For each of 19 crystals that contain manganese, the table gives the density of states near the Fermi level, degree of spin polarisation near the Fermi level, maximum atomic spin moment and Fermi velocity as calculated with PBEsol in GPAW.

| crystal | structure | DOS within 0.2 eV of the Fermi level (states/eV per atom) | degree of spin polarisation (%) | max. spin moment of an atom (μB) | mean Fermi velocity (×10⁵ m/s) |
|---|---|---|---|---|---|
| MnCo2Ni | P4/mmm | 1.41 | 42 | 2.02 | 2.37 |
| MnInCo | half-Heusler | 1.27 | 68 | 3.31 | 2.22 |
| MnFeMo2 | P4/mmm | 1.16 | 18 | 1.82 | 2.53 |
| MnFePdPt | Pmmm | 1.11 | 39 | 3.31 | 3.12 |
| MnMo2Si | Heusler | 1.05 | 41 | 1.79 | 3.27 |
| LaMg2Mn | P4/mmm | 1.02 | 13 | 3.42 | 3.32 |
| MnCoPb | half-Heusler | 0.97 | 51 | 3.29 | 2.72 |
| Mn2CoGe | F-43m | 0.82 | 98 | 2.56 | 1.26 |
| MnZn2 | P4/mmm | 0.78 | 54 | 2.70 | 3.73 |
| MnCoSi | half-Heusler | 0.77 | 41 | 2.55 | 3.25 |
| MnNiRhSi | F-43m | 0.77 | 32 | 3.29 | 3.53 |
| MnMoSeS | P3m1 | 0.74 | 10 | 1.90 | 3.50 |
| Mn3Sn | I4/mmm | 0.62 | 67 | 2.96 | 2.59 |
| MnFeAgGe | F-43m | 0.62 | 10 | 3.13 | 4.27 |
| MnPt | CsCl type | 0.61 | 38 | 3.73 | 5.68 |
| ScMnC2 | R-3m | 0.49 | 29 | 1.91 | 3.64 |
| MnGa2Co | P4/mmm | 0.44 | 15 | 2.27 | 4.31 |
| MnZnTe2 | P-6m2 | 0.37 | 3 | 4.10 | 2.72 |
| MnAu2Sn | Heusler | 0.31 | 34 | 3.80 | 7.80 |

The highest Fermi velocity belongs to MnAu2Sn and the lowest Fermi velocity to Mn2CoGe. As a tendency, a higher Fermi velocity goes with a lower density of states near the Fermi level. Compare MnZn2 with MnZnTe2: the Fermi velocity is 3.73 ×10⁵ m/s against 2.72 ×10⁵ m/s, so higher for MnZn2, while the density of states near the Fermi level of MnZn2 is higher, 0.78 states/eV per atom against 0.37 states/eV per atom.